Effective hole mass and minimum direct gap of crystals of four elements

Below are the calculated effective hole mass and minimum direct gap of 12 crystals of four elements. The calculations used PBE+U as implemented in VASP. The geometries of the crystals come from an earlier relaxation with PBEsol. The mean atomic mass in the table comes from the formula of each crystal rather than from the calculations. It should be kept in mind that these calculations say nothing about whether each crystal can actually be made. Some of them are known only on paper.

| crystal | mean atomic mass (u) | hole mass (mₑ) | minimum direct gap (eV) |
|---|---|---|---|
| Mg2SeSO8 (Amm2) | 23.97 | 2.165 | 3.7 |
| KZnInH6 (P-6m2) | 25.04 | 1.047 | 1.8 |
| KScZr2O6 (I-42m) | 36.25 | 1.270 | 3.2 |
| Li2NbBiO6 (R-3) | 41.18 | 2.010 | 1.8 |
| ScZnInO4 (R3m) | 41.31 | 0.729 | 2.2 |
| NaMgHBr2 (Pmmm) | 41.62 | 1.201 | 4.0 |
| Zr2HfTiO8 (Pm) | 44.73 | 2.829 | 3.8 |
| MgCuHBr2 (P2/m) | 49.73 | 0.925 | 3.0 |
| KScHf2O6 (I-42m) | 53.70 | 1.226 | 3.3 |
| Zn2Cd2TeSe3 (Pm) | 90.01 | 0.235 | 0.9 |
| Zn2Pb2TeSe3 (Pm) | 113.71 | 0.631 | 1.1 |
| HgPbSeS (P3m1) | 129.71 | 0.731 | 0.5 |

There is a general tendency for a larger minimum direct gap to go with a larger effective hole mass. The tendency does not hold for NaMgHBr2 and Li2NbBiO6. Although the minimum direct gap of NaMgHBr2 is larger (4.0 eV compared with 1.8 eV), its effective hole mass of 1.201 mₑ is smaller than the 2.010 mₑ of Li2NbBiO6. Averaged over the 3 crystals that contain magnesium, the minimum direct gap is 3.6 eV, while the remaining crystals average 2.1 eV.